We calculated the maximum atomic spin moment, distance to the site's neighbours and change in volume per atom of 20 point defects in crystals that contain iron with PBEsol in VASP and give the results in the table.

```
crystal,crystal structure,defect,max. spin moment of an atom (μB),mean distance to neighbours (Å),change in volume (%)
TaMnFe4,P6_3mc,16.7% Hf,3.045,2.780,0.66
Fe3Pd3Pt2,P-4m2,12.5% Zn,2.985,2.685,-0.42
Fe3Co2Ni,P4/mmm,8.33% Pt,2.773,2.660,1.62
Fe2Ni3Pt3,P4mm,8.33% Au,3.049,2.644,1.80
Fe3Sn,P6_3/mmc,"Ni-doped, cell of 24 atoms",2.248,2.638,-0.24
FeRh,CsCl type,"Au-doped, cell of 32 atoms",3.116,2.620,0.74
Fe6PdPt,P4/mmm,16.7% Ru,2.623,2.602,0.30
MnFe2Ni9,P4/mmm,11.1% Au,3.529,2.595,5.83
Fe3Re,P6_3/mmc,16.7% Cd,0.687,2.578,2.00
FeCoNiPd,Pmmm,25% Cu,2.891,2.578,0.61
Fe4CoNi3,Cmmm,16.7% Pt,2.561,2.547,3.39
Fe3NiB2,Cmcm,"Ag-doped, cell of 24 atoms",1.942,2.540,3.40
FeSi,P2_13,6.25% Co,0.250,2.522,-0.02
Fe2Ni9Pt,Cmmm,5.56% Al,2.748,2.506,0.87
Fe2Co3Ni3,P4mm,8.33% Zn,2.660,2.498,0.55
FeCo5,P-6m2,20% Al,2.271,2.494,4.31
MnFeNi6,Fm-3m,"Ti-doped, cell of 32 atoms",3.150,2.489,0.51
FeNi3,I4/mmm,20% Cu,2.729,2.475,0.03
Fe5Si3,P6_3/mcm,"Mn-doped, cell of 32 atoms",1.711,2.344,0.31
La2AlFeO6,R-3,"Hg-doped, cell of 40 atoms",3.256,2.211,2.25
```

In this table the change in volume per atom and the maximum atomic spin moment show no clear relation.